For 15 crystals of three elements, we calculated the effective electron mass, density, minimum direct gap and mean nearest-neighbour distance using PBE+D3 as implemented in CP2K 2026.2, and the results are collected here.

\begin{tabular}{lrrrrr}
\hline
crystal & structure & electron mass (mₑ) & density (g/cm³) & minimum direct gap (eV) & mean nearest-neighbour distance (Å) \\
\hline
GaPO4 & I-4 & 0.6 & 3.10 & 4.891 & 1.601 \\
GeCO4 & P2\_1 & 0.6 & 3.89 & 3.705 & 1.524 \\
SrCaO2 & P-6m2 & 0.7 & 4.26 & 3.330 & 2.479 \\
AlGa3O6 & R3 & 0.3 & 5.70 & 3.197 & 1.920 \\
MgZnCl4 & Cmmm & 0.3 & 2.93 & 3.166 & 2.474 \\
SnPbCl6 & R3 & 1.5 & 3.71 & 2.420 & 2.549 \\
ZnGeN2 & Pna2\_1 & 0.2 & 5.90 & 1.730 & 1.919 \\
ZnPbTe2 & P3m1 & 0.3 & 5.97 & 1.256 & 2.779 \\
Ga3AsP2 & P3m1 & 0.1 & 4.45 & 0.962 & 2.388 \\
Al4Sb3P & Pmm2 & 0.2 & 3.85 & 0.668 & 2.537 \\
K5CuSe3 & P-62m & 0.2 & 2.63 & 0.642 & 2.902 \\
AlB5As6 & P-62m & 0.3 & 3.73 & 0.531 & 2.000 \\
In2SeS & R3m & 0.1 & 4.99 & 0.449 & 2.610 \\
In2SeS & P-3m1 & 0.1 & 4.96 & 0.428 & 2.610 \\
In2SeS & P-6m2 & 0.1 & 4.95 & 0.367 & 2.610 \\
\hline
\end{tabular}

In this set, the minimum direct gap spans 0.367 eV (In2SeS (P-6m2)) to 4.891 eV (GaPO4). As a general tendency, the effective electron mass is larger in crystals whose minimum direct gap is larger.

ZnGeN2 and AlB5As6 go against this trend: ZnGeN2 has the larger minimum direct gap of the two (1.730 eV against 0.531 eV), yet its effective electron mass is smaller (0.2 mₑ against 0.3 mₑ). For the 4 crystals that contain oxygen, the minimum direct gap averages 3.781 eV. The other crystals average 1.147 eV.